## Computed effective electron mass and effective hole mass for elemental crystals

For 6 elemental crystals, the effective electron mass and effective hole mass were calculated with PBE in VASP 6.6.1. The results are given in the following table.

```
crystal  structure  electron mass (mₑ)  hole mass (mₑ)
Se          P3_221               0.249             0.5
Si           I-43m               0.652             0.4
C          diamond               0.397             0.3
Si            Cmcm               0.299             0.3
Si        P6_3/mmc               0.332             0.3
Si         diamond               0.272             0.2
```

No clear relation between effective electron mass and effective hole mass is apparent in this table.